Films with (110) faces and their calculated mean nearest-neighbour distance and surface energy

The following table summarizes the mean nearest-neighbour distance and surface energy calculated for 13 films with (110) faces, where every calculation used EAM in LAMMPS 22 Jul 2025.

```
crystal        crystal structure    film  mean nearest-neighbour distance (Å)  surface energy (J/m²)
Co(110)                      fcc   5.0 Å                                 2.44                   2.98
AlCo(110)              CsCl type   9.9 Å                                 2.40                   2.84
WMo(110)                    Cmme   5.1 Å                                 2.65                   2.76
TaW(110)                    Cmme   6.6 Å                                 2.70                   2.64
W3Mo4(110)                  C2/m  12.9 Å                                 2.70                   2.53
FeCo2Ni3(110)               P4mm   5.2 Å                                 2.48                   1.89
AlFe2Co3(110)             P4/mmm   6.1 Å                                 2.44                   1.70
CuAu(110)                 P4/mmm   6.0 Å                                 2.63                   1.41
ZrAg(110)                 P4/nmm   4.9 Å                                 2.87                   1.33
Ag5Au4(110)               I4/mmm  12.2 Å                                 2.80                   1.22
NiAg2Pd(110)                Pmmm   6.9 Å                                 2.65                   1.16
AgAu(110)                 P4/mmm   8.2 Å                                 2.77                   1.04
MgAg2(110)                  C2/m   5.9 Å                                 2.82                   0.81
```

The surface energy tends to decrease as the mean nearest-neighbour distance increases, so that crystals whose mean nearest-neighbour distance is larger mostly show a lower surface energy. For WMo(110) and AlFe2Co3(110) the tendency does not hold. With 2.65 Å, the mean nearest-neighbour distance of WMo(110) is larger than the 2.44 Å of AlFe2Co3(110), yet its surface energy, 2.76 J/m², is higher than 1.70 J/m².

A further exception concerns TaW(110) and CuAu(110): although TaW(110) has the larger mean nearest-neighbour distance (2.70 Å against 2.63 Å), its surface energy of 2.64 J/m² is higher than the 1.41 J/m² found for CuAu(110). The highest surface energy in the table is found for Co(110), at 2.98 J/m², and the lowest for MgAg2(110), at 0.81 J/m². For the 5 crystals that contain silver, the mean surface energy amounts to 1.11 J/m², whereas the other crystals have a mean of 2.34 J/m².